For 9 films with (11-20) faces I computed the band gap and electron affinity using RPBE as implemented in SIESTA 5.4.2. The values are collected below. The geometries come from an earlier relaxation with PBEsol.

| crystal | crystal structure | film | band gap (eV) | electron affinity (eV) |
|---|---|---|---|---|
| NaScO2(11-20) | R-3m | 4.7 Å | 2.714 | 1.07 |
| LaMg2TaO6(11-20) | R-3 | 5.6 Å | 3.686 | 1.96 |
| Y2AlInN4(11-20) | P3m1 | 5.4 Å | 1.040 | 2.38 |
| MgCd3Se3S(11-20) | R3m | 4.2 Å | 2.570 | 3.31 |
| AlIn3P4(11-20) | P3m1 | 8.1 Å | 1.902 | 3.38 |
| CdHgTeSe(11-20) | R3m | 4.5 Å | 1.867 | 3.38 |
| MgGeN2(11-20) | P3m1 | 8.0 Å | 0.838 | 3.69 |
| GeTe(11-20) | R3m | 10.4 Å | 0.541 | 3.86 |
| ZnSnN2(11-20) | P3m1 | 3.4 Å | 1.098 | 4.05 |

Of all entries, LaMg2TaO6(11-20) comes out with the largest band gap (3.686 eV), while GeTe(11-20) has the smallest (0.541 eV). There is a tendency for the electron affinity to be smaller in crystals whose band gap is larger, but it does not hold for every pair.

An exception I find is AlIn3P4(11-20), whose band gap (1.902 eV) is larger than that of Y2AlInN4(11-20) (1.040 eV) while its electron affinity (3.38 eV) is larger than that of Y2AlInN4(11-20) (2.38 eV). The 3 crystals that contain nitrogen have a mean band gap of 0.992 eV, the others one of 2.213 eV.